## A look at change in volume per atom and distance to the site's neighbours in point defects in crystals that contain vanadium

Collected below are 9 point defects in crystals that contain vanadium and their change in volume per atom and distance to the site's neighbours, each value the result of a MACE-MPA-0 calculation in MACE 0.3.16.

| crystal | crystal structure | defect | change in volume (%) | mean distance to neighbours (Å) |
|---|---|---|---|---|
| V | bcc | 6.25% Ti | 1.592 | 2.6343 |
| Ti2NbVSi8 | Pmm2 | 6.25% Ge | 0.962 | 2.6188 |
| HfV2 | cubic Laves | W-doped, cell of 24 atoms | 1.089 | 2.6045 |
| BiVO4 | I4_1/a | Ge-doped, cell of 24 atoms | −0.325 | 2.5020 |
| TaV4Mo | F-43m | Fe-doped, cell of 24 atoms | −0.657 | 2.4470 |
| Ta2V2CrN5 | P3m1 | 20% C | 1.404 | 2.1683 |
| NbVMoO8 | Cm | 12.5% F | 2.689 | 2.1517 |
| VGaC2 | R3m | Ti-doped, cell of 28 atoms | 0.963 | 2.0519 |
| YVO4 | I4_1/a | Ti-doped, cell of 24 atoms | 0.301 | 1.8536 |

Knowing the change in volume per atom of a crystal here says little about its distance to the site's neighbours.